## Computed mean nearest-neighbour distance, formation energy, density and minimum direct gap for crystals of three elements

This table brings together 12 crystals of three elements and reports their mean nearest-neighbour distance, formation energy, density and minimum direct gap, which we compute with PBEsol in GPAW 26.7.0.

| crystal | mean nearest-neighbour distance (Å) | formation energy (eV/atom) | density (g/cm³) | minimum direct gap (eV) |
|---|---|---|---|---|
| AlIn3O6 (R3) | 1.999 | −1.9548 | 6.72 | 1.8 |
| Mg2Zn3O5 (Imm2) | 1.969 | −1.9267 | 4.55 | 1.4 |
| RbScS2 (R-3m) | 2.755 | −1.7905 | 3.44 | 2.4 |
| ScAlN2 (P-4m2) | 1.969 | −1.4627 | 3.37 | 2.8 |
| CdSO4 (Pmn2_1) | 1.613 | −1.4294 | 4.71 | 3.5 |
| Sn4SeS7 (R3m) | 2.580 | −0.4376 | 4.59 | 0.9 |
| Al3InAs4 (Cm) | 2.473 | −0.3669 | 4.26 | 1.2 |
| Ga2CdTe4 (I-4) | 2.659 | −0.3319 | 5.78 | 1.1 |
| NbCu3Se4 (I-42m) | 2.393 | −0.3098 | 5.84 | 0.3 |
| Ge3Te2Se (C2/m) | 2.846 | −0.1373 | 6.32 | 0.1 |
| B3SbP2 (Imm2) | 1.994 | −0.1102 | 4.48 | 0.7 |
| Ge2SnN4 (R3m) | 1.985 | −0.0077 | 6.86 | 1.0 |

Of all entries, Ge2SnN4 shows the highest formation energy (−0.0077 eV/atom), while AlIn3O6 shows the lowest (−1.9548 eV/atom). The table shows a tendency for the formation energy to decrease as the minimum direct gap increases.

Compare CdSO4 with AlIn3O6: the minimum direct gap of CdSO4, 3.5 eV, exceeds that of AlIn3O6, 1.8 eV, yet the formation energy of CdSO4, −1.4294 eV/atom, is higher than the −1.9548 eV/atom of AlIn3O6. The comparison of Ge2SnN4 with NbCu3Se4 gives a further counterexample. Here Ge2SnN4 has the larger minimum direct gap (1.0 eV against 0.3 eV), and its formation energy nonetheless is higher (−0.0077 eV/atom against −0.3098 eV/atom).